## Single layers: calculated work function and net spin moment per atom

What follows is a table of 11 single layers together with their work function and net spin moment per atom, each value calculated with PBEsol in GPAW 26.7.0. The structures used here were relaxed beforehand with PBE, a separate method from the one used for the properties.

| crystal | work function (eV) | net moment per atom (μB) |
|---|---|---|
| Cr2InFeCl4O4 | 5.98 | 0.881 |
| MnPTe3 | 4.41 | 0.856 |
| VBrO | 4.93 | 0.667 |
| HfVS4 | 5.90 | 0.169 |
| ZrVS4 | 5.89 | 0.167 |
| MgTiP2S6 | 4.45 | 0.167 |
| CoMoSe2S2 | 4.96 | 0.156 |
| TiVS4 | 5.73 | 0.118 |
| VSeS | 5.29 | 0.113 |
| Zr2HfMoTe8 | 4.83 | 0.083 |
| VMo2S6 | 5.60 | 0.034 |

Among all entries, Cr2InFeCl4O4 shows the largest net spin moment per atom and VMo2S6 the smallest net spin moment per atom, with values of 0.881 μB and 0.034 μB respectively. In this table, net spin moment per atom and work function show no clear relation to each other. The comparison of HfVS4 with MgTiP2S6 shows that nearly equal net spin moment per atom (0.169 μB against 0.167 μB) can come with a clearly different work function (5.90 eV against 4.45 eV).